Calculated ionisation energy and band gap for films with (11-20) faces

Below are ionisation energy and band gap of 11 films with (11-20) faces. All values were calculated with HSE06 using VASP 6.6.1. All geometries come from a prior relaxation with PBEsol.

| crystal | crystal structure | film | ionisation energy (eV) | band gap (eV) |
|---|---|---|---|---|
| ScAlN2(11-20) | – | 8 Å, Al at the surface | 4.24 | 1.74 |
| VGaC2(11-20) | P6_3mc | 8.3 Å | 4.88 | 1.07 |
| SiGe3(11-20) | P3m1 | 9.9 Å, H-capped | 4.92 | 1.80 |
| GeTe(11-20) | R3m | 6.2 Å | 4.97 | 0.78 |
| AlGaCu2O4(11-20) | P-3m1 | 7.3 Å | 5.55 | 2.37 |
| Cd2HgTe2Se(11-20) | P3m1 | 6.7 Å | 5.69 | 1.94 |
| Ge(11-20) | P6_3/mmc | 4.0 Å, H-capped | 5.86 | 3.49 |
| LiCuBrCl(11-20) | P3m1 | 3.9 Å | 6.30 | 4.13 |
| MgZn3CdSe5(11-20) | R3m | 8.2 Å | 6.47 | 2.98 |
| Na3I2Br(11-20) | P-6m2 | 8.6 Å | 6.89 | 4.64 |
| AlInO3(11-20) | R3c | 10.3 Å | 7.70 | 3.39 |

Where the band gap is larger, the ionisation energy is usually higher too. Counterexample: ScAlN2(11-20), band gap 1.74 eV, ionisation energy 4.24 eV, against GeTe(11-20), band gap 0.78 eV, ionisation energy 4.97 eV. The band gap is larger for ScAlN2(11-20), the ionisation energy lower.